# Table of effective hole mass, volume per atom and formation energy for crystals that contain silicon

The calculations covered 11 crystals that contain silicon. They were done in GPAW with r2SCAN. The table records the effective hole mass, volume per atom and formation energy for each.

| crystal | hole mass (mₑ) | volume per atom (Å³) | formation energy (eV/atom) |
|---|---|---|---|
| Si5PbC6 (Cm) | 0.68 | 11.476 | 0.06 |
| SiC (zinc blende) | 0.48 | 10.385 | -0.32 |
| Si3GeSn2 (Imm2) | 0.12 | 24.979 | 0.12 |
| Si3SnO8 (C2/m) | 1.35 | 8.808 | -2.48 |
| Ti5SiN8 (F-43m) | 0.68 | 10.419 | -1.46 |
| Na2SrSiS4 (I-42m) | 1.25 | 23.532 | -1.50 |
| MgSiAs2 (I-42d) | 0.26 | 23.458 | -0.42 |
| Si22SnC (Amm2) | 0.24 | 19.679 | 0.08 |
| Si2GeSnO8 (P3) | 2.55 | 18.108 | -2.22 |
| Si2Ge3Sn (Imm2) | 0.11 | 23.551 | 0.05 |
| CdCu2SiTe3Se (Cm) | 0.22 | 26.465 | -0.29 |

A higher formation energy generally went with a smaller effective hole mass. This was a tendency, not a strict rule. An exception appeared with Si5PbC6. Its formation energy of 0.06 eV/atom exceeded the -0.42 eV/atom of MgSiAs2. Its effective hole mass of 0.68 mₑ was nonetheless larger than that of MgSiAs2, which was 0.26 mₑ. The effective hole mass was largest for Si2GeSnO8 (2.55 mₑ) and smallest for Si2Ge3Sn (0.11 mₑ).